Calculated surface energy and band gap in films with (101) faces

The table lists surface energy and band gap for 6 films with (101) faces. All values were calculated with AM05 in SIESTA.

```
crystal        crystal structure    film  surface energy (J/m²)  band gap (eV)
Na4SeS(101)               P4/mmm   3.8 Å                    0.3          2.566
SrCo2As2(101)             I4/mmm  11.3 Å                    1.1          0.000
TaP4(101)                 P4/mmm   8.1 Å                    1.0          0.000
KInTe2(101)               I4/mcm  11.3 Å                    0.3          1.266
BaZn2As2(101)             I4/mmm   7.8 Å                    0.7          0.722
NiRu(101)                 P4/mmm  10.5 Å                    2.6          0.000
```

In most pairs of crystals, the one with the higher surface energy has the smaller band gap.